Crystals that contain thorium: Debye temperature and mean nearest-neighbour distance

Below are 10 crystals that contain thorium with their Debye temperature and mean nearest-neighbour distance, all computed with PET-MAD-S 1.6 using UPET.

| crystal | structure | elastic Debye temperature (K) | mean nearest-neighbour distance (Å) |
|---|---|---|---|
| ThTiB4 | Cmmm | 656.6 | 2.063 |
| ThLaW2B8 | Amm2 | 607.8 | 2.047 |
| ThCu2Si2 | P4/nmm | 295.8 | 2.535 |
| Th2BrN2Cl | P4mm | 267.8 | 2.655 |
| ThCu2Ge2 | P4/nmm | 254.5 | 2.574 |
| Th2Al | I4/mcm | 174.3 | 3.110 |
| Th3LaZn2 | Fmm2 | 154.6 | 3.064 |
| ThPd | Pnma | 146.8 | 2.985 |
| ThAs | CsCl type | 136.8 | 3.151 |
| ThBi | CsCl type | 116.2 | 3.415 |

In this table, a larger mean nearest-neighbour distance usually comes with a lower Debye temperature. Not every pair fits. Although the mean nearest-neighbour distance of Th2Al is larger than that of ThPd (3.110 Å, 2.985 Å), its Debye temperature, 174.3 K, is higher than the 146.8 K of ThPd. ThBi has the largest mean nearest-neighbour distance in the table (3.415 Å), and ThLaW2B8 has the smallest mean nearest-neighbour distance (2.047 Å).